The table lists the work function, band gap and surface energy of 7 films that contain gallium. We calculate all values with LDA in VASP.

| crystal | crystal structure | film | work function (eV) | band gap (eV) | surface energy (J/m²) |
|---|---|---|---|---|---|
| LiMg2Ga(110) | Heusler | 6.9 Å | 4.046 | 0.00 | 0.8 |
| Ga2InAs3(010) | Imm2 | 6.1 Å | 5.178 | 0.00 | 0.8 |
| Al2GaAsN2(100) | I-4m2 | 6.8 Å | 3.877 | 0.00 | 1.1 |
| GaP(0001) | R-3m | 18.9 Å | 4.846 | 0.00 | 1.7 |
| MnCrGa2(110) | Heusler | 6.2 Å | 4.941 | 0.00 | 1.9 |
| Ga2CoRu(110) | P4/mmm | 4.1 Å | 5.009 | 0.00 | 2.1 |
| Nb2GaC(10-10) | P6_3/mmc | 8.0 Å | 4.435 | 0.00 | 3.1 |

The entries do not reveal a consistent dependence of the surface energy on the work function.